Computed electron affinity, minimum direct gap and ionisation energy for films with (010) faces

We calculate electron affinity, minimum direct gap and ionisation energy for 10 films with (010) faces with PBEsol, running GPAW 26.7.0 with local orbitals, and list the results below. We take structures that were relaxed beforehand with r2SCAN, not with the method of these calculations.

\begin{tabular}{lrrrrr}
\hline
crystal & crystal structure & film & electron affinity (eV) & minimum direct gap (eV) & ionisation energy (eV) \\
\hline
ScOF(010) & P2\_1/c & 5.1 Å & 1.17 & 2.78 & 4.0 \\
CaH2(010) & Pnma & 3.6 Å & 2.03 & 3.57 & 5.5 \\
Zn5Te4Se(010) & Cm & 8.5 Å & 3.47 & 1.84 & 5.3 \\
Ge2BiSbTe5(010) & Cm & 6.1 Å & 3.62 & 0.92 & 4.5 \\
PbTe(010) & NiAs type & 7.7 Å & 4.05 & 0.65 & 4.7 \\
ZnCd2Te2Se(010) & Imm2 & 8.8 Å & 4.08 & 1.18 & 5.3 \\
Ge6TeSe5(010) & Cm & 17.8 Å & 4.15 & 0.65 & 4.8 \\
In4AsP3(010) & Cm & 6.3 Å & 4.17 & 1.28 & 5.4 \\
Cd3SeS2(010) & Imm2 & 12.6 Å & 4.62 & 1.23 & 5.9 \\
HfTiS4(010) & Cmmm & 8.4 Å & 5.93 & 0.33 & 6.2 \\
\hline
\end{tabular}

CaH2(010) has the largest minimum direct gap in the table, at 3.57 eV, and HfTiS4(010) the smallest, at 0.33 eV. We see a general tendency for a larger minimum direct gap to go with a smaller electron affinity. Cd3SeS2(010) and PbTe(010) do not fit the tendency. With the larger minimum direct gap (1.23 eV against 0.65 eV), Cd3SeS2(010) still has the larger electron affinity (4.62 eV against 4.05 eV).